## Elastic constant C12 and mean nearest-neighbour distance of crystals of space group R-3m, computed values

Listed here are 11 crystals of space group R-3m together with their elastic constant C12 and mean nearest-neighbour distance, which were computed with MACE-MPA-0 using MACE 0.3.16.

```
crystal,C12 (GPa),mean nearest-neighbour distance (Å)
Nb2BO,187.8,2.26
Co2RhIr,183.3,2.62
Nb2FePt3,140.3,2.66
Fe4Pd,126.4,2.48
Ca2HgB2O6,104.8,1.68
YInN2,99.2,2.40
ZnPb6S7,97.7,2.92
La2GaAgAu4,70.2,2.94
RbLi6BiO6,61.9,2.09
MnNiS2,45.0,2.45
RbBiO2,42.4,2.59
```

No consistent pattern links the mean nearest-neighbour distance to the elastic constant C12 among the crystals listed. The elastic constant C12 ranges from 42.4 GPa for RbBiO2 up to 187.8 GPa for Nb2BO. Similar mean nearest-neighbour distances, 2.62 Å for Co2RhIr and 2.59 Å for RbBiO2, go here with distinctly different elastic constants C12, 183.3 GPa and 42.4 GPa.